Calculated minimum direct gaps for crystals that contain calcium

For 10 crystals that contain calcium, minimum direct gaps were calculated with rSCAN, using VASP 6.6.1. The results are collected below. The geometries come from a prior relaxation with PBEsol. Mean atomic mass follows from the formula alone and is not a result of the calculations.

```
crystal             minimum direct gap (eV)  mean atomic mass (u)
RbCaI3 (Pnma)                          3.85                 101.2
CaTaBiO6 (F-43m)                       1.47                  58.4
CaZrSnPbO6 (F-43m)                     3.81                  55.3
CaHgF4 (Cmmm)                          3.14                  52.8
CaTaSbO6 (F-43m)                       3.74                  48.8
BaCaZr2O6 (Pmm2)                       4.14                  45.6
CaTaNbO6 (F-43m)                       2.24                  45.5
CaPdF4 (I4/mcm)                        1.40                  37.1
CaCl2 (Pnnm)                           6.05                  37.0
Ca2ZrTiO6 (Fm-3m)                      2.94                  31.5
```

Mean atomic mass and minimum direct gap do not appear to be linked in any clear way here. CaPdF4 and CaCl2 have nearly the same mean atomic mass (37.1 u and 37.0 u) but clearly different minimum direct gaps (1.40 eV and 6.05 eV).